We calculated the distance to the site's neighbours and change in volume per atom of 15 point defects in crystals that contain gallium with LDA, using CP2K 2026.2. The table shows the results.

```
crystal      crystal structure                      defect  mean distance to neighbours (Å)  change in volume (%)
Ga3B4P7                  I-4m2                    12.5% Sn                           2.4211                 5.654
Ga3In2P5                  Imm2  As-doped, cell of 30 atoms                           2.4381                 0.799
Ga4SiPb                    R3m                      25% Sn                           3.1005                 6.732
GaAs               zinc blende  Te-doped, cell of 54 atoms                           2.7507                 2.292
AlGaIn3P5                 Imm2                      20% Se                           2.6302                 4.827
Ga2TeSe                  P-6m2  Hg-doped, cell of 32 atoms                           2.7151                −0.144
Ga3InTeSe3                P3m1  Sn-doped, cell of 32 atoms                           2.7269                 0.024
Al5GaN6                     Cm                     16.7% C                           1.9720                 2.579
AlGaAsP                   Pmm2                    12.5% Zn                           2.3652                −0.343
GaBO3                     R-3c                     16.7% N                           1.4447                 2.229
AlGa4P5                    R3m                    8.33% Sn                           2.4973                 1.873
AlGa2InAs4                  Pm  Ge-doped, cell of 32 atoms                           2.4821                 0.989
GaCdSbSe                   R3m                    14.3% Ag                           2.6042                −1.026
GaIn5As5P                 P3m1  Ge-doped, cell of 36 atoms                           2.5603                −0.080
GaIn3Te2Se2               P3m1  Al-doped, cell of 32 atoms                           2.5098                −0.950
```

No clear connection between the change in volume per atom and the distance to the site's neighbours can be seen in this table. The distance to the site's neighbours ranges from 1.4447 Å for GaBO3 with 16.7% N to 3.1005 Å for Ga4SiPb with 25% Sn.